**A table of gap between filled and empty levels and substitution energy for tellurium-doped crystals**

We calculated the gap between filled and empty levels and substitution energy of 10 tellurium-doped crystals with LDA, using CP2K 2026.2. The table shows the results.

| crystal | crystal structure | defect | gap between filled and empty levels (eV) | substitution energy (eV) |
|---|---|---|---|---|
| As | – | Te-doped, sheet, cell of 32 atoms | 0.000 | 0.9 |
| SiPCl | Cc | Te-doped, cell of 30 atoms | 0.000 | 1.3 |
| CdP2 | Pna2_1 | Te-doped, cell of 24 atoms | 0.000 | 1.4 |
| Al2SbAs | P-4m2 | Te-doped, cell of 32 atoms | 0.000 | 0.9 |
| Ge2SeS3 | – | Te-doped, sheet, cell of 36 atoms | 0.032 | 0.9 |
| BiSeI | Pnma | Te-doped, cell of 24 atoms | 0.077 | 2.0 |
| GaIn3Se2S2 | P3m1 | Te-doped, cell of 32 atoms | 0.361 | 0.6 |
| MoSeS | P-6m2 | Te-doped, cell of 24 atoms | 0.619 | 1.3 |
| ZnCdSeS | R3m | Te-doped, cell of 28 atoms | 0.953 | 0.5 |
| ZnS | P6_3mc | Te-doped, cell of 32 atoms | 1.594 | 1.6 |

For the 5 crystals that contain sulfur, the mean gap between filled and empty levels comes to 0.712 eV. The remaining crystals have a mean of 0.015 eV. Comparing the gap between filled and empty levels with the substitution energy across the table reveals no clear pattern.

The defect energies are for neutral defects, with atoms exchanged with the pure elements.